**Density of states near the Fermi level and outward shift of the neighbours in a set of point defects in crystals that contain sulfur**

To get a feel for how such data can be read, we start from a table of 10 point defects in crystals that contain sulfur. Their density of states near the Fermi level and outward shift of the neighbours were calculated with GFN1-xTB in tblite 0.8.0.

| crystal | crystal structure | defect | DOS within 0.4 eV of the Fermi level (states/eV per atom) | mean outward shift of neighbours (Å) |
|---|---|---|---|---|
| TaW3SeS7 | P3m1 | S vacancy (site 2 of 7), cell of 35 atoms | 0.3 | −0.110 |
| NbW2MoS8 | P-6m2 | S vacancy (site 2 of 4), cell of 35 atoms | 0.3 | −0.103 |
| TaWMo2S8 | P-6m2 | S vacancy (site 4 of 4), cell of 35 atoms | 0.2 | −0.090 |
| NbWMo2S8 | Cm | S vacancy (site 3 of 8), cell of 23 atoms | 0.4 | −0.078 |
| Pt3TeSe4S | Cm | S-on-Se antisite (site 2 of 4), cell of 27 atoms | 0.2 | −0.059 |
| NbMoS4 | R3m | Nb vacancy, cell of 23 atoms | 0.5 | −0.001 |
| NbS2 | – | Nb-on-S antisite, sheet, cell of 36 atoms | 1.0 | 0.012 |
| MoS3 | Imma | Mo-on-S antisite (2-fold site), cell of 32 atoms | 0.6 | 0.028 |
| NbWS4 | – | Nb vacancy, sheet, cell of 35 atoms | 0.6 | 0.049 |
| TiMoSe2S2 | P-6m2 | Se-on-S antisite, cell of 24 atoms | 0.7 | 0.059 |

Reading down the column, we find that the outward shift of the neighbours is largest for the Se-on-S antisite in TiMoSe2S2, at 0.059 Å, and smallest for the S vacancy in TaW3SeS7, at −0.110 Å. As a rule of thumb for this table, a larger outward shift of the neighbours mostly comes with a higher density of states near the Fermi level, even if not every pair of crystals follows it. An exception can be found in the S vacancy in TaWMo2S8 and the S vacancy in TaW3SeS7. With −0.090 Å, the S vacancy in TaWMo2S8 has a larger outward shift of the neighbours than the S vacancy in TaW3SeS7 with −0.110 Å, yet its density of states near the Fermi level (0.2 states/eV per atom) is lower than the density of states near the Fermi level of the S vacancy in TaW3SeS7 (0.3 states/eV per atom). It can also help to split the table into groups. The 5 crystals that contain tungsten have a mean outward shift of the neighbours of −0.066 Å, while the rest have a mean of 0.008 Å.